The following table covers 11 crystals of space group Pm-3m and gives their mean nearest-neighbour distance and density as calculated with SevenNet-l3i5 in SevenNet. The mean atomic mass column reflects the formula of each crystal, not a computed value.

| crystal | mean atomic mass (u) | mean nearest-neighbour distance (Å) | density (g/cm³) |
|---|---|---|---|
| Ni4N | 49.76 | 2.011 | 8.1 |
| Ti3AlN4 | 28.33 | 2.113 | 5.0 |
| Mg3FeO4 | 24.09 | 2.142 | 4.1 |
| MgFe3O4 | 31.98 | 2.159 | 5.3 |
| Ti4C3N | 30.19 | 2.162 | 5.0 |
| Zr3SnO8 | 43.36 | 2.231 | 6.3 |
| Hf4C3N | 95.50 | 2.309 | 12.9 |
| Zr4C3N | 51.87 | 2.350 | 6.6 |
| Ca3SnN | 50.59 | 2.654 | 3.6 |
| La3AlC | 91.14 | 2.819 | 5.4 |
| Sn3PbSeS3 | 92.31 | 2.966 | 5.9 |

At 2.966 Å, the mean nearest-neighbour distance of Sn3PbSeS3 is the largest in the set. Ni4N has the smallest, 2.011 Å. A larger mean nearest-neighbour distance usually goes with a higher mean atomic mass in this set. Ti4C3N and Ni4N go the other way. Ti4C3N has the larger mean nearest-neighbour distance, 2.162 Å against 2.011 Å, and still its mean atomic mass is lower, 30.19 u against 49.76 u. The tendency also fails for Ca3SnN relative to Hf4C3N. The mean nearest-neighbour distance of Ca3SnN is larger, at 2.654 Å against 2.309 Å, but its mean atomic mass is lower, at 50.59 u against 95.50 u.